# Calculated lattice parameter a, band gap and density of crystals of space group Pn-3m

The table below lists the lattice parameter a, band gap and density of 6 crystals of space group Pn-3m, which we calculate with WC in Quantum ESPRESSO 7.5. The mean atomic mass is not a calculated result. It follows from the formula.

\begin{tabular}{lrrrr}
\hline
crystal & a (Å) & mean atomic mass (u) & band gap (eV) & density (g/cm³) \\
\hline
Au2O & 4.692 & 137 & 0.000 & 13.2 \\
Ag2O & 4.709 & 77 & 0.000 & 7.4 \\
Ag2Se & 5.597 & 98 & 1.390 & 5.6 \\
Cu2Se & 5.132 & 69 & 1.672 & 5.1 \\
GeC2N4 & 6.883 & 22 & 4.534 & 1.6 \\
SiC2N4 & 6.679 & 15 & 4.212 & 1.2 \\
\hline
\end{tabular}

The table shows a tendency for density to fall where band gap rises. The tendency does not hold for GeC2N4 and SiC2N4. With 4.534 eV against 4.212 eV, GeC2N4 has the larger band gap, yet its density (1.6 g/cm³) is higher than that of SiC2N4 (1.2 g/cm³).